**Calculated density and volume per atom of crystals that contain fluorine**

Take 7 crystals that contain fluorine. Their density and volume per atom, as listed below, were obtained from PET-OMat-S calculations in UPET 0.3.1. The mean atomic mass needs no calculation of this kind. You can read it off the formula.

```
crystal   structure  mean atomic mass (u)  density (g/cm³)  volume per atom (Å³)
SrZnPF       P4/nmm                 50.74            4.523                  18.6
CdCoF4         Cmmm                 41.22            4.882                  14.0
K2PdF4       I4/mmm                 37.23            3.479                  17.8
Li2F      CdI2 type                 10.96            1.503                  12.1
K2NaScF6     P4/mmm                 26.01            2.684                  16.1
Rb2SnF6         P-3                 44.85            4.079                  18.3
PbF2       fluorite                 81.73            7.560                  18.0
```

The volume per atom and the mean atomic mass tend to move together. A larger volume per atom usually comes with a higher mean atomic mass. There can be exceptions. Not every pair follows this. For SrZnPF, the volume per atom is 18.6 Å³, above the 18.0 Å³ of PbF2. But the mean atomic mass of SrZnPF is 50.74 u, which is lower than the 81.73 u of PbF2. The volume per atom of K2PdF4 is 17.8 Å³. That of PbF2 is 18.0 Å³, nearly the same. But their mean atomic mass values, 37.23 u and 81.73 u, are clearly apart.